This table holds calculated formation energy and minimum optical phonon frequency for 18 crystals that contain potassium, obtained with MACE-MPA-0 in MACE.

```
crystal	formation energy (eV/atom)	min. optical phonon at Γ (cm⁻¹)
KLaZrRuO6 (F-43m)	-2.5149	-185
KPb2IO6 (Fm-3m)	-0.9593	-228
KLiTaNbO6 (C2)	-2.6747	45
KTlPb2I6 (P4/mmm)	-0.8725	-42
KLaRu2S6 (P4/mmm)	-0.7579	-46
KInSn2O6 (P4/mmm)	-1.5176	-147
K5Sr2Sb3 (I4/mmm)	-0.5966	35
KLiTa2O6 (R3)	-2.7953	49
KYTaAlO6 (P4mm)	-3.0328	-50
K2LiLuCl6 (R-3m)	-2.1899	-51
K2HgSnI6 (P4/mmm)	-0.9135	-39
KLaZnH6 (P3m1)	-0.3160	113
KLaTi2O6 (Amm2)	-3.2019	58
CsKMnH6 (F-43m)	-0.1624	-168
KAgO (half-Heusler)	-0.4448	93
KNa2AuO2 (I4mm)	-1.1547	93
KLiNb2O6 (R3m)	-2.5751	-34
K2La2Sb2O (Imm2)	-1.3537	30
```

CsKMnH6 had the highest formation energy, -0.1624 eV/atom, and KLaTi2O6 the lowest, -3.2019 eV/atom. The values showed no evident connection between formation energy and minimum optical phonon frequency. The mean formation energy was -2.8343 eV/atom for the 3 crystals that contain tantalum, against -1.3021 eV/atom for the rest.

Negative entries in the table of phonon frequencies denoted imaginary frequencies. Where they appeared, the structure was not stable in the form computed.